## Density, formation energy and effective hole mass of crystals that contain silver

Below, the table shows the density, formation energy and effective hole mass of 14 crystals that contain silver, as we calculate them with PBE in the unnamed plane-wave code.

| crystal | structure | density (g/cm³) | formation energy (eV/atom) | hole mass (mₑ) |
|---|---|---|---|---|
| Ag8SO3 | F-43m | 6.36 | -0.061 | 0.6 |
| Cu2Ag2SO | Cmm2 | 5.66 | -0.190 | 0.4 |
| ZrAg2PbTe4 | Cmm2 | 5.75 | -0.406 | 0.4 |
| In2Ag2IBr2Cl | P4mm | 4.24 | -0.523 | 0.8 |
| AlGaAg2Se4 | I-4 | 5.12 | -0.536 | 0.2 |
| TaAgS3 | R3c | 6.19 | -0.553 | 0.9 |
| Li4Ag4S3O | Imm2 | 3.87 | -0.742 | 1.3 |
| Li2Ag2SO | Immm | 4.35 | -0.846 | 0.9 |
| Li4Ag4SO3 | Imm2 | 4.74 | -0.902 | 1.6 |
| In2Ag3BiO6 | C2/m | 7.22 | -0.939 | 1.6 |
| Na6AgAuO4 | Cmmm | 3.77 | -1.057 | 4.5 |
| LuAgSeS | I4_1md | 7.19 | -1.182 | 0.5 |
| TaAg2AsO6 | R-3 | 8.33 | -1.282 | 1.9 |
| TaAgO3 | Fd-3m | 7.67 | -1.951 | 1.1 |

- Ag8SO3 has the highest formation energy in the table (-0.061 eV/atom), and TaAgO3 has the lowest formation energy (-1.951 eV/atom).
- As a rule, the table shows a smaller effective hole mass for crystals whose formation energy is higher.
- The trend breaks for Li4Ag4S3O and LuAgSeS. Although the formation energy of Li4Ag4S3O is higher (-0.742 eV/atom, compared with -1.182 eV/atom for LuAgSeS), the effective hole mass of Li4Ag4S3O is larger (1.3 mₑ, compared with 0.5 mₑ).